This table holds formation energy and Poisson's ratio for 7 crystals of space group C2. The values come from MACE-MPA-0 calculations run in MACE 0.3.16.

| crystal | formation energy (eV/atom) | Poisson's ratio |
|---|---|---|
| CoNi3B2 | -0.2705 | 0.32 |
| Ta3Si4Ge2 | -0.3788 | 0.24 |
| AlCuSb2P2 | 0.0304 | 0.29 |
| CoNi3Pd2 | 0.0829 | 0.34 |
| AlGa3InAs5 | -0.3425 | 0.30 |
| MgZn2CdO4 | -1.7299 | 0.37 |
| AlAgAs2P2 | -0.0286 | 0.32 |

For the Poisson's ratio, the two ends of the table are Ta3Si4Ge2 at 0.24 and MgZn2CdO4 at 0.37. In this table, the formation energy and the Poisson's ratio are not related in any clear way.